**Density and maximum zone-centre phonon frequency without LO shift in a set of crystals of space group I-4m2**

Here we have calculated the density and maximum zone-centre phonon frequency without LO shift for 18 crystals of space group I-4m2, using MACE-MPA-0 as the method and MACE as the program, and collected the results in a table. One column needs no calculation at all: the mean atomic mass comes straight from the formula of each crystal.

| crystal | density (g/cm³) | max. phonon at Γ, no LO shift (cm⁻¹) | mean atomic mass (u) |
|---|---|---|---|
| LaNbS4 | 3.46 | 318.97 | 60 |
| Al4GaSb2As3 | 4.18 | 333.69 | 65 |
| Zr2TiSiO8 | 4.43 | 900.54 | 32 |
| ZrSi2GeO8 | 4.60 | 1041.98 | 29 |
| Sc2GeSe4 | 4.74 | 216.24 | 68 |
| GeP2Se4 | 4.90 | 211.34 | 64 |
| Ga3In2As5 | 5.17 | 243.45 | 81 |
| HfSi4Ge2C3 | 5.19 | 624.82 | 47 |
| GaGeSbSe4 | 5.62 | 148.95 | 83 |
| HgPb4S5 | 5.69 | 214.01 | 119 |
| NbAl2Co | 5.80 | 353.70 | 51 |
| LuNbSiGeO8 | 5.92 | 983.69 | 41 |
| ScTaO4 | 5.94 | 643.41 | 48 |
| La2ZnMo3O10 | 5.99 | 619.78 | 49 |
| In3SbN2 | 6.38 | 418.28 | 82 |
| LaGeAs | 6.52 | 161.54 | 95 |
| HfCoNiSi2 | 8.63 | 477.99 | 70 |
| TaAl2Ir | 11.55 | 326.45 | 107 |

- As a rule of thumb for this table, a higher mean atomic mass mostly comes with a lower maximum zone-centre phonon frequency without LO shift, even if not every pair of crystals follows it.
- The comparison of In3SbN2 with GeP2Se4 goes against the trend. Although In3SbN2 has the higher mean atomic mass of the two, 82 u rather than 64 u, its maximum zone-centre phonon frequency without LO shift is higher: 418.28 cm⁻¹ against 211.34 cm⁻¹.
- The tendency also fails for HfCoNiSi2 compared with LaNbS4. Here HfCoNiSi2 is the crystal with the higher mean atomic mass (70 u versus 60 u), and still its maximum zone-centre phonon frequency without LO shift is higher, since it comes to 477.99 cm⁻¹, whereas LaNbS4 has 318.97 cm⁻¹.
- Among the crystals listed, 5 contain oxygen. Their maximum zone-centre phonon frequency without LO shift averages 837.88 cm⁻¹, compared with 311.49 cm⁻¹ for the others.